The table gives maximum atomic spin moment and density of states near the Fermi level for 6 point defects in crystals that contain manganese, calculated with SCAN in VASP 6.6.1. The structures used here were relaxed in advance at the PBE level.

| crystal | crystal structure | defect | max. spin moment of an atom (μB) | DOS within 0.4 eV of the Fermi level (states/eV per atom) |
|---|---|---|---|---|
| CsMn2P2 | I4/mmm | 25% Cu | 3.2 | 0.37 |
| LaMn2Ge2 | I4/mmm | La vacancy, cell of 24 atoms | 3.5 | 0.67 |
| MnNiGe | P6_3/mmc | 25% Al, −2% biaxial strain in the (0001) plane | 3.7 | 0.47 |
| MnFe2Pt | Pmm2 | 25% Pb | 3.7 | 0.70 |
| Mn2ZnSe4 | I4_1/amd | Cu-doped, cell of 28 atoms | 4.0 | 0.34 |
| MnPdAs | P-62m | Mn-on-As antisite (next to 6 Mn and 3 Pd), cell of 27 atoms | 4.1 | 0.45 |

The maximum atomic spin moment ranges from 3.2 μB for CsMn2P2 with 25% Cu to 4.1 μB for the Mn-on-As antisite in MnPdAs. The density of states near the Fermi level and the maximum atomic spin moment appear unrelated across this table.